### Calculated elastic constant C33 and volume per atom of crystals of four elements

Listed: 9 crystals of four elements, with their elastic constant C33 and volume per atom from MACE-MPA-0 calculations in MACE.

| crystal | C33 (GPa) | volume per atom (Å³) |
|---|---|---|
| MgZn2CdTe4 (P-4m2) | 53.9 | 32.683 |
| SrZrRu2Si2 (P4mm) | 102.2 | 20.375 |
| AlGaSbP (R3m) | 119.8 | 25.199 |
| AlCoNiCu (P4mm) | 192.4 | 11.803 |
| NaLiTa2O6 (R32) | 256.1 | 11.630 |
| ZrTa2SiC2 (P-3m1) | 268.2 | 13.835 |
| TiTaNbCo9 (P4mm) | 289.2 | 12.020 |
| Hf2SiGeO8 (I-4) | 312.1 | 10.254 |
| Zr3HfSi4O4 (I4mm) | 367.1 | 13.298 |

- The largest volume per atom belongs to MgZn2CdTe4, at 32.683 Å³. The smallest belongs to Hf2SiGeO8, at 10.254 Å³.
- The volume per atom tends to be smaller where the elastic constant C33 is higher.
- An exception: the elastic constant C33 of Zr3HfSi4O4 is higher than that of NaLiTa2O6 (367.1 GPa against 256.1 GPa), but its volume per atom is larger (13.298 Å³ against 11.630 Å³).
- The 3 crystals that contain oxygen have a mean volume per atom of 11.727 Å³, the others one of 19.319 Å³.